The table below lists the calculated Debye temperature and Young's modulus of 10 crystals that contain copper, obtained with SevenNet-0+D3(BJ) in SevenNet.

```
crystal    structure  elastic Debye temperature (K)  Young's modulus (GPa)
GaCuS2          Amm2                            262                     52
La2YCu3O6       C2/m                            267                     62
GaInCu2O4      P-3m1                            318                     84
CuBSeS           P-4                            336                     85
ScGaCu2O4      P-3m1                            383                    100
GaInCu2O4       Pmma                            349                    100
ScGaCu2O4       C2/m                            410                    113
ScAlCu2O4       C2/m                            499                    144
TaCuO3          R-3c                            395                    165
LiTa2CuO6        R-3                            450                    190
```

At the top of the range stands LiTa2CuO6, with a Young's modulus of 190 GPa. At the bottom stands GaCuS2, with 52 GPa. Debye temperature and Young's modulus tend to move together here, a higher Debye temperature mostly coming with a higher Young's modulus. ScGaCu2O4 (C2/m) runs against this trend. Its Debye temperature is higher than that of TaCuO3 (410 K against 395 K), yet its Young's modulus is lower (113 GPa against 165 GPa). Among the crystals, 5 contain gallium. Their mean Young's modulus is 90 GPa, while that of the others is 129 GPa.